Calculations with vdW-DF2 in SIESTA give the band gap, ionisation energy and electron affinity of the 8 films with (11-20) faces listed here. The calculations start from structures that had already been relaxed with PBE.

```
crystal          crystal structure   film  band gap (eV)  ionisation energy (eV)  electron affinity (eV)
ZnGeN2(11-20)                  R3m  9.7 Å          0.275                    5.66                     5.4
LiNbO3(11-20)                  R3c  5.2 Å          3.276                    7.05                     3.8
MgSnN2(11-20)                 P3m1  5.2 Å          0.246                    5.25                     5.0
Al5As3P2(11-20)                R3m  8.0 Å          1.537                    5.61                     4.1
MnCdTe2(11-20)                 R3m  4.6 Å          0.590                    4.82                     4.2
Ga2SbAs(11-20)                P3m1  6.3 Å          0.497                    5.07                     4.6
K2HCl(11-20)                  R-3m  6.4 Å          3.040                    3.96                     0.9
Ga2PN(11-20)                  P3m1  3.6 Å          2.174                    5.53                     3.4
```

No consistent pattern links the ionisation energy to the electron affinity in these data. Of the crystals in the table, LiNbO3(11-20) has the highest ionisation energy at 7.05 eV, and K2HCl(11-20) has the lowest, at 3.96 eV.